The following table contains the calculated electron affinity and minimum direct gap for 12 films that contain indium. All values were obtained with PBEsol in Quantum ESPRESSO 7.5.

\begin{tabular}{lrrrr}
\hline
crystal & crystal structure & film & electron affinity (eV) & minimum direct gap (eV) \\
\hline
AlIn4SbP4(100) & I-4 & 9.3 Å & 3.7 & 1.017 \\
AlInS3(11-20) & R3c & 6.3 Å & 4.9 & 1.241 \\
In2SbAs(110) & – & 9 Å, As at the surface & 4.1 & 0.631 \\
Y2Sc2InN5(110) & I4mm & 4.7 Å & 2.6 & 0.638 \\
AlGaInAs3(100) & Imm2 & 8.2 Å & 4.1 & 1.099 \\
LiInO2(001) & I4\_1/amd & 4.6 Å & 4.6 & 1.097 \\
Y2ScInN4(11-20) & R3m & 6.7 Å & 2.5 & 1.121 \\
Sc3AlIn2N6(100) & C2/m & 9.5 Å & 3.6 & 0.486 \\
Al2GaInN4(010) & Cm & 6.5 Å & 4.0 & 1.612 \\
Ga2In2SbAs3(010) & Cm & 4.2 Å & 3.7 & 1.562 \\
Al2In3As4N(010) & R3m & 4.0 Å & 3.8 & 1.640 \\
Ga2InP3(11-20) & P3m1 & 5.9 Å & 4.9 & 0.696 \\
\hline
\end{tabular}

Among these crystals, the minimum direct gap reached its maximum of 1.640 eV for Al2In3As4N(010) and its minimum of 0.486 eV for Sc3AlIn2N6(100). A comparison of the electron affinity with the minimum direct gap revealed no systematic connection for these crystals. The mean minimum direct gap was 0.748 eV among the 3 crystals that contain scandium and 1.177 eV among those that did not.